We calculate the density and volume per atom of 17 crystals of space group R3m with LDA, using SIESTA, and collect the results in the table below. We compute the mean atomic mass from the formula rather than from the simulations.

| crystal | density (g/cm³) | mean atomic mass (u) | volume per atom (Å³) |
|---|---|---|---|
| Si6Ge | 2.830 | 34 | 20.21 |
| Al5SbAs2P2 | 3.409 | 47 | 22.82 |
| MnAsO3 | 4.950 | 36 | 11.93 |
| Ga5SbAs2P2 | 5.021 | 68 | 22.56 |
| Ga5As4P | 5.127 | 68 | 22.00 |
| Zn2TeS | 5.194 | 73 | 23.21 |
| GaBAs2 | 5.348 | 58 | 17.88 |
| In5SbAs2P2 | 5.399 | 91 | 27.91 |
| InB4As5 | 5.488 | 53 | 16.12 |
| InBAs2 | 5.611 | 69 | 20.38 |
| GaTe | 5.621 | 99 | 29.15 |
| In2SbAs | 5.733 | 107 | 30.87 |
| MgZn2In2O6 | 5.852 | 44 | 12.40 |
| NbSbCl | 6.269 | 83 | 22.08 |
| Ga2In3AsN4 | 6.478 | 61 | 15.76 |
| BiSbAsN | 8.276 | 105 | 21.05 |
| V6BiSb3 | 8.490 | 88 | 17.21 |

The volume per atom spans from 11.93 Å³ for MnAsO3 to 30.87 Å³ for In2SbAs. In most cases a larger volume per atom comes with a higher mean atomic mass. Al5SbAs2P2 departs from this tendency. Its volume per atom is larger than that of V6BiSb3 (22.82 Å³ against 17.21 Å³), but its mean atomic mass is lower (47 u against 88 u).